The values in the following table, the density, mean nearest-neighbour distance and maximum atomic spin moment of 11 crystals that contain chromium, were obtained from LAK calculations in VASP 6.6.1. The column with the mean atomic mass comes from the formula of each crystal, not from the calculations.

```
crystal,structure,mean atomic mass (u),density (g/cm³),mean nearest-neighbour distance (Å),max. spin moment of an atom (μB)
CrSO6,P4/mmm,22.51,3.42,1.668,1.56
Ta2CrN3,P-62m,75.99,11.33,2.026,2.21
CaY2CrO6,R-3,36.59,4.68,2.042,2.16
K2CrF6,Fm-3m,27.13,3.14,2.064,2.08
Rb2CrF6,Fm-3m,37.44,3.80,2.096,2.08
CrN,I4/mmm,33.00,5.89,2.097,2.71
HfNbCr2N2,P4mm,67.23,9.41,2.141,0.00
Cs2NaCrF6,Fm-3m,45.48,4.63,2.219,2.84
MgCr2S4,spinel,36.65,3.14,2.439,3.08
Cr2HgS4,spinel,61.83,5.03,2.471,3.09
CrTe,NiAs type,89.80,5.98,2.924,3.95
```

Among these crystals, HfNbCr2N2 has the smallest maximum atomic spin moment, 0.00 μB, and CrTe the largest, 3.95 μB. The mean nearest-neighbour distance and the maximum atomic spin moment largely go together: a larger mean nearest-neighbour distance usually comes with a larger maximum atomic spin moment.

One exception is HfNbCr2N2, which has a larger mean nearest-neighbour distance than Ta2CrN3 (2.141 Å against 2.026 Å) but a smaller maximum atomic spin moment (0.00 μB against 2.21 μB). Among the crystals, 3 contain nitrogen. Their maximum atomic spin moment averages 1.64 μB, while that of the others averages 2.60 μB.